Using LAMMPS with MEAM, I calculated the mean nearest-neighbour distance and surface energy of 15 films with (11-20) faces, and these are the values.

```
crystal          crystal structure   film  mean nearest-neighbour distance (Å)  surface energy (J/m²)
CoPt(11-20)                   R-3m  9.3 Å                                2.594                  2.297
CuPt(11-20)                   R-3m  5.5 Å                                2.517                  1.955
Fe3Co2Ni(11-20)              P-3m1  8.0 Å                                2.426                  2.207
FePt(11-20)                   R-3m  5.4 Å                                2.573                  2.628
CoNi(11-20)                   R-3m  6.1 Å                                2.426                  2.023
NiCu(11-20)                WC type  4.9 Å                                2.417                  1.606
Nb4C3(11-20)                  R-3m  7.8 Å                                2.143                  2.505
Al3Ni(11-20)                  R-3m  7.2 Å                                2.546                  1.149
Zr(11-20)                      hcp  9.7 Å                                3.044                  2.380
MgAl7(11-20)                  R-3m  5.8 Å                                2.823                  0.845
Co2Pd(11-20)             CdI2 type  6.6 Å                                2.443                  2.066
Pt(11-20)                      hcp  4.1 Å                                2.592                  2.002
MgAl2(11-20)                 P-3m1  4.4 Å                                2.803                  0.707
CoPd(11-20)                WC type  5.3 Å                                2.553                  2.050
FePd(11-20)                WC type  8.2 Å                                2.572                  2.035
```

In this table I see no clear relation between the mean nearest-neighbour distance and the surface energy. For CuPt(11-20) the mean nearest-neighbour distance is 2.517 Å and the surface energy 1.955 J/m². For Al3Ni(11-20) the mean nearest-neighbour distance is similar at 2.546 Å, but the surface energy is clearly different at 1.149 J/m².